Listed here are 9 crystals that contain calcium with their band gap and volume per atom, calculated at the PBE level using VASP 6.6.1.

```
crystal,structure,band gap (eV),volume per atom (Å³)
CaEuMn4P4,P2/m,0.00,17.00
CaSe,rock salt,2.08,26.52
CaLi2Ag3,P-3m1,0.00,20.18
Ca3MgF8,Pm-3m,6.35,13.06
CaFe4CuO8,R3m,0.00,10.97
SrCaHgSn,I-4m2,0.28,30.93
CaIn2,P6_3/mmc,0.00,27.79
Ca2WMoO8,I-4,3.58,13.53
CaZrNi10,P6/mmm,0.00,13.28
```

Sorting the crystals by band gap does not bring their volumes per atom into any recognizable pattern.